**Crystals of four elements: maximum zone-centre phonon frequency without LO shift and shear modulus**

Calculations with PET-OMAD-S+D3(BJ), run in UPET 0.3.1, supplied the maximum zone-centre phonon frequency without LO shift and shear modulus of the 15 crystals of four elements collected in the table below.

| crystal | max. phonon at Γ, no LO shift (cm⁻¹) | shear modulus (GPa) |
|---|---|---|
| Y2ScAlN4 (P2/m) | 664.8 | 119.76 |
| Al2GaIn2As5 (R3m) | 373.6 | 29.89 |
| Al6SbAsP4 (Cm) | 448.4 | 38.33 |
| GaIn2AsN2 (Imm2) | 572.7 | 43.02 |
| CsRbSn2Cl6 (P4/mmm) | 252.7 | 10.58 |
| HfSi2GeO8 (Pm) | 899.2 | 152.52 |
| Ir2SbAsS2 (P2_1) | 393.7 | 96.22 |
| YScAl2N4 (R-3m) | 724.5 | 141.95 |
| ScAl3B4N8 (Pm) | 1332.7 | 105.16 |
| Mg2Cd2Te3Se (Fmm2) | 284.2 | 10.95 |
| YSc2InN4 (C2/m) | 611.4 | 120.76 |
| ScAl2InN4 (P-42m) | 671.6 | 70.85 |
| YSc2InN4 (Cmmm) | 642.5 | 123.20 |
| Al3In5P4N4 (P3m1) | 721.9 | 34.89 |
| ScSbTe2Se (P2_1/m) | 254.6 | 24.06 |

There is a general trend linking the two properties. Crystals whose shear modulus is higher mostly have a maximum zone-centre phonon frequency without LO shift that is higher too. Not every crystal follows suit. Although Ir2SbAsS2 exceeds Al3In5P4N4 in shear modulus, with 96.22 GPa against 34.89 GPa, its maximum zone-centre phonon frequency without LO shift of 393.7 cm⁻¹ is lower than that of Al3In5P4N4, which is 721.9 cm⁻¹. Among the 8 entries that contain nitrogen, the mean maximum zone-centre phonon frequency without LO shift is 742.8 cm⁻¹, while for the others it is 415.2 cm⁻¹. The highest maximum zone-centre phonon frequency without LO shift in the table belongs to ScAl3B4N8, at 1332.7 cm⁻¹, while CsRbSn2Cl6 sits at the other end with 252.7 cm⁻¹.